The following table gives defect formation energy and maximum gap near the Fermi level for 11 point defects in crystals that contain germanium. The values were obtained with PBE, as implemented in CP2K.

```json
[
  {"crystal": "Si5GeN8", "crystal structure": "I-4", "defect": "Si vacancy (site 1 of 2), cell of 27 atoms", "defect formation energy (eV)": 9.45, "max. gap near the Fermi level (eV)": 2.203},
  {"crystal": "ZrTi2GeO8", "crystal structure": "Pm", "defect": "O vacancy (site 7 of 8), cell of 23 atoms", "defect formation energy (eV)": 5.85, "max. gap near the Fermi level (eV)": 2.432},
  {"crystal": "HfGeO4", "crystal structure": "I4_1/a", "defect": "O vacancy, cell of 23 atoms", "defect formation energy (eV)": 3.66, "max. gap near the Fermi level (eV)": 2.880},
  {"crystal": "Mg2TiGeO6", "crystal structure": "R3", "defect": "Mg-on-Ge antisite, cell of 40 atoms", "defect formation energy (eV)": 2.00, "max. gap near the Fermi level (eV)": 3.098},
  {"crystal": "SiGe3S8", "crystal structure": "C2", "defect": "S vacancy (site 3 of 4), cell of 23 atoms", "defect formation energy (eV)": 1.59, "max. gap near the Fermi level (eV)": 1.100},
  {"crystal": "Si13Ge3", "crystal structure": "Cm", "defect": "H interstitial, cell of 33 atoms", "defect formation energy (eV)": 1.56, "max. gap near the Fermi level (eV)": 0.462},
  {"crystal": "AlCuGe2P4", "crystal structure": "I-4", "defect": "Cu-on-Ge antisite (site 1 of 2), cell of 32 atoms", "defect formation energy (eV)": 1.20, "max. gap near the Fermi level (eV)": 0.465},
  {"crystal": "Si3Ge2", "crystal structure": "R3m", "defect": "Si-on-Ge antisite (next to 4 Ge), cell of 40 atoms", "defect formation energy (eV)": 0.06, "max. gap near the Fermi level (eV)": 0.592},
  {"crystal": "Si5Ge3", "crystal structure": "C2/c", "defect": "Ge-on-Si antisite (site 3 of 3), cell of 32 atoms", "defect formation energy (eV)": -0.03, "max. gap near the Fermi level (eV)": 0.636},
  {"crystal": "SiGe", "crystal structure": "Cm", "defect": "Ge-on-Si antisite (site 2 of 6), cell of 36 atoms", "defect formation energy (eV)": -0.04, "max. gap near the Fermi level (eV)": 0.560},
  {"crystal": "Si7Ge", "crystal structure": "P-4m2", "defect": "Ge-on-Si antisite (site 2 of 4), −3% biaxial strain in the (001) plane, cell of 32 atoms", "defect formation energy (eV)": -0.13, "max. gap near the Fermi level (eV)": 0.384}
]
```

The highest defect formation energy belongs to the Si vacancy in Si5GeN8 (9.45 eV). The lowest belongs to the Ge-on-Si antisite in Si7Ge (-0.13 eV). In general, the defect formation energy is higher where the maximum gap near the Fermi level is larger. The tendency fails for the Mg-on-Ge antisite in Mg2TiGeO6 and the Si vacancy in Si5GeN8. Although the Mg-on-Ge antisite in Mg2TiGeO6 has the larger maximum gap near the Fermi level, 3.098 eV against 2.203 eV, its defect formation energy of 2.00 eV is lower than the 9.45 eV of the Si vacancy in Si5GeN8. The same holds for the Ge-on-Si antisite in Si5Ge3 relative to the H interstitial in Si13Ge3: the maximum gap near the Fermi level is larger for the Ge-on-Si antisite in Si5Ge3 (0.636 eV vs. 0.462 eV), whereas the defect formation energy is lower (-0.03 eV vs. 1.56 eV).

All defects are treated as neutral. Their energies are given for atoms exchanged with the pure elements.